### Table of band gaps, crystals of three elements

Calculations with rev-vdW-DF2 in VASP 6.6.1 gave the band gaps shown here. The set covers 10 crystals of three elements. Geometry relaxation was done separately, using PBE. The mean atomic mass is not a calculated result. It follows from the formula.

```
crystal            band gap (eV)  mean atomic mass (u)
TaNbP2 (Pmm2)                0.0                  84.0
TiCrP (P-62m)                0.0                  43.6
WMo7N8 (P-6m2)               0.0                  60.5
CoNi4Si10 (R-3m)             0.0                  38.3
TaIrSi (Pnma)                0.0                 133.8
BaSnO3 (P6_3/mmc)            2.4                  60.8
CsGaS2 (C2/c)                2.8                  66.7
TaVO5 (Pm)                   0.5                  44.6
AlAuO2 (P6_3/mmc)            0.6                  64.0
BaTiO3 (P6_3/mmc)            1.7                  46.6
```

Sorting by mean atomic mass does not sort the band gap in any clear way.